# Films that contain selenium: band gap, electron affinity and ionisation energy

Using the unnamed code with HSE06, the band gap, electron affinity and ionisation energy were calculated for 9 films that contain selenium, and the results are collected in the table below. Before these calculations, the crystal structures were relaxed with PBE, which is another method.

| crystal | crystal structure | film | band gap (eV) | electron affinity (eV) | ionisation energy (eV) |
|---|---|---|---|---|---|
| Cd2Hg2SeS3(11-20) | P3m1 | 10.7 Å | 2.076 | 4.101 | 6.2 |
| ZnSe(11-20) | – | 8 Å, Se at the surface | 3.099 | 3.418 | 6.5 |
| Zn2TeSe(11-20) | – | 8 Å, Te at the surface | 3.103 | 3.066 | 6.2 |
| Cd5Te4Se(11-20) | R3m | 9.2 Å | 2.092 | 3.810 | 5.9 |
| CoAuSe2C2(010) | Pc | 5.6 Å | 0.945 | 4.055 | 5.0 |
| Pb6Te2SeS3(100) | C2/m | 19.8 Å | 0.972 | 3.901 | 4.9 |
| Zn2SeS(11-20) | – | 8 Å, S at the surface | 3.222 | 3.456 | 6.7 |
| MgSe(110) | rock salt | 11.7 Å | 2.047 | 3.520 | 5.6 |
| MgZn3Se2S2(11-20) | P3m1 | 10.0 Å | 3.206 | 3.300 | 6.5 |

Looking at the electron affinity, the two ends of the range are Cd2Hg2SeS3(11-20) with 4.101 eV and Zn2TeSe(11-20) with 3.066 eV. Crystals with a larger band gap mostly have a smaller electron affinity, although this is a tendency and not a strict rule. An exception is Cd2Hg2SeS3(11-20): its band gap is larger than that of Pb6Te2SeS3(100) (2.076 eV against 0.972 eV), yet its electron affinity is larger (4.101 eV against 3.901 eV). A mean electron affinity of 3.310 eV is found for the 4 crystals that contain zinc, while the other crystals have a mean of 3.877 eV.